**Effective electron mass and density of crystals of space group Pmm2**

Table below has 19 crystals of space group Pmm2. Columns: effective electron mass and density. All values calculated with r2SCAN in the unnamed code.

```
crystal          electron mass (mₑ)  density (g/cm³)
MgZn5S6                       0.209              3.7
Al2SbAs                       0.235              4.0
KScZr2O6                      2.689              4.3
ZrHfSn2O8                     0.818              4.3
SrCaTi2O6                     0.649              4.5
MgZn5Se6                      0.140              4.9
Si3SnO8                       0.369              5.2
MgZn5Te6                      0.128              5.3
KLuZr2O6                      0.508              5.6
Ba2SrZr3O9                    0.525              5.9
Ba2ZrTiO6                     0.864              6.0
BaSrZrPbO6                    0.316              6.9
Zr2SnPbO6                     0.361              6.9
SrCaHf2O6                     0.644              6.9
LaTaPb2O6                     0.413              7.9
ZrHf2SnO8                     0.475              8.5
HfPbBi2O6                     0.572              8.6
ZrHfPb2O6                     0.333              9.0
Zr2Hf4Ni3Pt3Ge6               0.628             10.7
```

Largest value of effective electron mass is for KScZr2O6 (2.689 mₑ). Smallest is for MgZn5Te6 (0.128 mₑ). Checked effective electron mass against density. No clear relation in this set. Split the table. The 3 crystals that contain magnesium have a mean effective electron mass of 0.159 mₑ. The remaining ones have 0.650 mₑ.